# Computed lattice parameter a and birefringence of selected crystals of space group P-62m

The table lists the lattice parameter a and birefringence of 11 crystals of space group P-62m, calculated with PBEsol in VASP.

```
crystal   a (Å)  birefringence, extraordinary less ordinary index
BaCl2      8.02                                           -0.0247
Ba2SrCl6   7.92                                           -0.0325
SrCl2      7.65                                           -0.0196
Mg4AsCl5   7.48                                            0.0868
RbO        7.33                                            0.0516
KO         6.99                                            0.0684
Mg6Se5S    6.58                                            0.0020
Sr2H3NO6   6.57                                           -0.0867
Mg6SeS5    6.34                                            0.0056
Ca2H3NO6   6.31                                           -0.1165
NaO        6.20                                            0.1365
```

NaO has the highest birefringence of all entries, 0.1365, while Ca2H3NO6 has the lowest birefringence, -0.1165. The data give no indication of a systematic dependence of the birefringence on the lattice parameter a. The lattice parameter a is almost equal for Mg6SeS5 and Ca2H3NO6, at 6.34 Å and 6.31 Å. The birefringence, in contrast, is 0.0056 for Mg6SeS5 and -0.1165 for Ca2H3NO6. The mean birefringence is -0.0463 over the 3 entries that contain strontium and 0.0262 over all other entries. Along NaO 0.1365, KO 0.0684, RbO 0.0516, where only one element changes, going down its group, the birefringence decreases monotonically.